We begin with a table of 6 single layers, giving the ionisation energy, electron affinity and band gap of each as calculated with LDA in the program PySCF 2.15.1. Before these calculations were made, each structure was relaxed using HSE06+D3.

```
crystal  ionisation energy (eV)  electron affinity (eV)  band gap (eV)
SnS2                        7.0                     5.5           1.52
SiS2                        6.6                     5.3           1.33
Bi2Te3                      5.5                     4.7           0.74
GeSbTe3                     5.2                     4.5           0.67
As2Te2S                     5.1                     4.2           0.87
SbS2                        4.9                     3.6           1.37
```

Looking down the ionisation energy column, the values run from 4.9 eV for SbS2 up to 7.0 eV for SnS2. The orders by electron affinity and by ionisation energy are identical throughout the table. If we group together the 3 crystals that contain tellurium, their ionisation energies average 5.3 eV. The other crystals average 6.2 eV.